# Crystals of space group R3m that contain phosphorus: calculated density, formation energy and lattice parameter a

For 6 crystals of space group R3m that contain phosphorus, the density, formation energy and lattice parameter a were calculated with MS0, using VASP, and are summarised in the table.

```
crystal     density (g/cm³)  formation energy (eV/atom)  a (Å)
In7As3P4              5.052                      -0.248   4.24
Ga2In2AsP3            4.678                      -0.301   4.06
ZrPbPI                6.242                      -0.498   4.16
SrZrPI                5.031                      -1.105   4.11
CaZrPI                4.640                      -1.106   4.03
BaZrPI                5.423                      -1.144   4.15
```

Of the crystals listed, In7As3P4 has the largest lattice parameter a, at 4.24 Å, and CaZrPI the smallest, at 4.03 Å. On the whole, the density is higher where the lattice parameter a is larger, although the tendency is not strict. One departure from this is found for In7As3P4 compared with ZrPbPI. The lattice parameter a is larger for In7As3P4 (4.24 Å against 4.16 Å), but the density is lower (5.052 g/cm³ against 6.242 g/cm³). With one element moved down its group and the rest kept, the lattice parameter a grows step by step (CaZrPI 4.03 Å, SrZrPI 4.11 Å, BaZrPI 4.15 Å).